## Computed band gap and electron affinity of films that contain mercury

Collected below are the band gap and electron affinity of 12 films that contain mercury, obtained from HSE06 calculations carried out with VASP 6.6.1. The structures used here are those obtained from a preceding relaxation with r2SCAN.

```
crystal,crystal structure,film,band gap (eV),electron affinity (eV)
Ag2HgGeSe4(100),I-42m,14.7 Å,1.1,5.313
HgS(110),zinc blende,12.5 Å,1.2,4.856
HgSe(110),zinc blende,10.9 Å,1.0,4.765
CdHg4S5(100),Imm2,8.3 Å,1.7,4.496
CdHgSeS(11-20),P3m1,8.5 Å,2.1,4.239
Zn2CdHg3Te6(010),Cm,20.1 Å,1.3,4.136
ZnHg2Te3(010),Imm2,13.8 Å,1.3,4.116
Cd2HgTe2Se(11-20),P3m1,9.0 Å,1.8,4.040
HgTe(110),zinc blende,9.2 Å,1.3,4.029
BeCdHgSe3(11-20),P3m1,8.1 Å,2.2,4.027
ZnHgTeSe(11-20),R3m,6.4 Å,1.9,3.824
CdHgTeS(11-20),P3m1,4.4 Å,2.7,3.477
```

The largest band gap in the table, 2.7 eV, belongs to CdHgTeS(11-20), whereas HgSe(110) has the smallest, 1.0 eV. The table shows a general tendency for the electron affinity to decrease with increasing band gap, even if individual crystals depart from it. Counter to this trend, the band gap of CdHgSeS(11-20) (2.1 eV) is larger than that of HgTe(110) (1.3 eV), and yet the electron affinity of CdHgSeS(11-20) (4.239 eV) is larger than that of HgTe(110) (4.029 eV). Taken together, the 6 crystals that contain cadmium reach a mean band gap of 2.0 eV. For the remaining crystals the mean is 1.3 eV.